### Table of lattice parameter c and Young's modulus for crystals of space group P-1 that contain bromine

Using rVV10 as implemented in the unnamed code, the lattice parameter c and Young's modulus were computed for 8 crystals of space group P-1 that contain bromine. The table summarizes these values.

| crystal | c (Å) | Young's modulus (GPa) |
|---|---|---|
| HgH4C3Br2N | 10.33 | 13.1 |
| PbH22C16Br6N2F2 | 11.13 | 9.9 |
| C4S3Br4 | 8.84 | 16.3 |
| SnH22C16Br6N2F2 | 11.04 | 9.6 |
| H7C14BrN2 | 9.70 | 15.0 |
| SnAs2H22C16Br6F2 | 10.66 | 10.5 |
| SiH22C16Br6N2F2 | 10.83 | 11.7 |
| H2C9S2Br2N2 | 10.41 | 21.6 |

- The lattice parameter c and the Young's modulus tend to move in opposite directions: most crystals with a larger lattice parameter c have a lower Young's modulus.
- A case that does not fit is that of H2C9S2Br2N2 and H7C14BrN2. The lattice parameter c is 10.41 Å for H2C9S2Br2N2 and 9.70 Å for H7C14BrN2, and the Young's modulus is 21.6 GPa and 15.0 GPa, so the crystal with the larger lattice parameter c here has the higher Young's modulus.
- The crystals HgH4C3Br2N and H2C9S2Br2N2 have nearly the same lattice parameter c (10.33 Å and 10.41 Å), but clearly different values of Young's modulus (13.1 GPa and 21.6 GPa).